**Density of states near the Fermi level and work function across sheets that contain tellurium**

Here are 14 sheets that contain tellurium with their density of states near the Fermi level and work function. These values come from LDA calculations run in GPAW 26.7.0. The crystal structures were relaxed beforehand with rev-vdW-DF2, not with the method used for these values.

```
crystal	form	DOS within 0.2 eV of the Fermi level (states/eV per atom)	work function (eV)
Ta2Te	single layer	0.75	4.08
FeTe	4 layers	0.85	4.41
HfTaTe4	2 layers	0.53	4.66
PtTe	3 layers	0.49	4.82
HfNbTe2Se2	single layer	0.55	4.92
Ni2SbTe2	3 layers	0.54	4.93
CoTe2	2 layers	0.61	5.01
HfVTe4	2 layers	0.59	5.04
Ti2W2Te7S	single layer	0.61	5.06
CrTe2	2 layers	0.67	5.25
PtTeSe	2 layers	0.35	5.29
HfVTe2S2	2 layers	0.68	5.30
TiMoTe4	2 layers	0.69	5.31
HfCrTe2S2	2 layers	0.42	5.45
```

If you sort by density of states near the Fermi level, FeTe comes out on top with 0.85 states/eV per atom and PtTeSe at the bottom with 0.35 states/eV per atom. Density of states near the Fermi level and work function don't seem to be connected in any obvious way here.